# Comparison of point defects in crystals that contain oxygen by substitution energy, distance to the site's neighbours and change in volume per atom

The 17 point defects in crystals that contain oxygen in the table were treated with r2SCAN+rVV10 in the unnamed code, and their substitution energy, distance to the site's neighbours and change in volume per atom are given as calculated.

| crystal | crystal structure | defect | substitution energy (eV) | mean distance to neighbours (Å) | change in volume (%) |
|---|---|---|---|---|---|
| V2O5 | Pmmn | P-doped, cell of 28 atoms | 2.0 | 1.51 | 5.9 |
| ScAlGaInO6 | R3 | Si-doped, cell of 40 atoms | 3.3 | 1.83 | 0.1 |
| ZnGa2O4 | spinel | Co-doped, cell of 28 atoms | 1.9 | 1.93 | −1.2 |
| CuSiO3 | Pmma | Fe-doped, cell of 40 atoms | −0.8 | 1.95 | 1.2 |
| BiFeO3 | R3c | Re-doped, cell of 40 atoms | 1.7 | 2.00 | 0.9 |
| NbVO5 | Cm | Sn-doped, cell of 28 atoms | 6.3 | 2.03 | −0.2 |
| PbTiO3 | P4mm | Ag-doped, cell of 40 atoms | 11.8 | 2.05 | 1.7 |
| SnO | P4/nmm | Mo-doped, cell of 32 atoms | 2.0 | 2.09 | −1.6 |
| MoO3 | P2_1/m | In-doped, cell of 32 atoms | 7.4 | 2.09 | 0.7 |
| HfO2 | P4_2/nmc | Te-doped, cell of 48 atoms | 9.4 | 2.15 | 0.8 |
| ZnAl2O4 | spinel | Se-doped, cell of 56 atoms | 10.8 | 2.16 | 2.1 |
| BaTiO3 | R3m | H-doped, cell of 35 atoms | 4.4 | 2.17 | −1.0 |
| In2O3 | R3m | Ce-doped, cell of 35 atoms | −3.7 | 2.17 | 2.2 |
| LiO | P6_3/mmc | Ca-doped, cell of 72 atoms | 0.5 | 2.24 | 3.4 |
| Ba3MoO6 | C2/m | Pb-doped, cell of 40 atoms | 3.6 | 2.49 | −1.2 |
| LaYO3 | R32 | Ba-doped, cell of 30 atoms | 4.7 | 2.69 | 2.6 |
| SrTiO3 | I4/mcm | K-doped, cell of 40 atoms | 4.8 | 2.81 | 0.2 |

P-doped V2O5 has the largest change in volume per atom in the table, at 5.9 %, and Mo-doped SnO the smallest, at −1.6 %. Knowing the substitution energy of a crystal in this set says little about its change in volume per atom.